This table covers 7 films with (110) faces. For each it gives surface energy, work function and maximum atomic spin moment, as calculated with PBE using GPAW 26.7.0 with local orbitals.

```
crystal       crystal structure    film  surface energy (J/m²)  work function (eV)  max. spin moment of an atom (μB)
Fe3Si(110)                Fm-3m   7.9 Å                  2.542                4.48                               2.6
Fe(110)                     bcc  10.0 Å                  3.009                4.22                               2.5
FeRh(110)             CsCl type  10.6 Å                  2.020                4.72                               3.2
MnGaCo2(110)            Heusler   6.1 Å                  2.337                4.61                               3.2
FeCo(110)             CsCl type   8.0 Å                  2.883                4.02                               2.8
CoCu3(110)                Fm-3m   4.1 Å                  1.883                4.16                               1.6
MgTiCu2(110)             P4/mmm   4.4 Å                  1.410                3.96                               0.0
```

The maximum atomic spin moment and the work function tend to go together. A larger maximum atomic spin moment usually comes with a larger work function. Not every pair fits. For FeCo(110) the maximum atomic spin moment is 2.8 μB, for Fe(110) it is 2.5 μB, so FeCo(110) has the larger maximum atomic spin moment. Its work function, 4.02 eV, is still smaller than that of Fe(110), 4.22 eV. The table can be split by whether the crystals contain iron. The 4 that do have a mean maximum atomic spin moment of 2.8 μB. The others have a mean of 1.6 μB.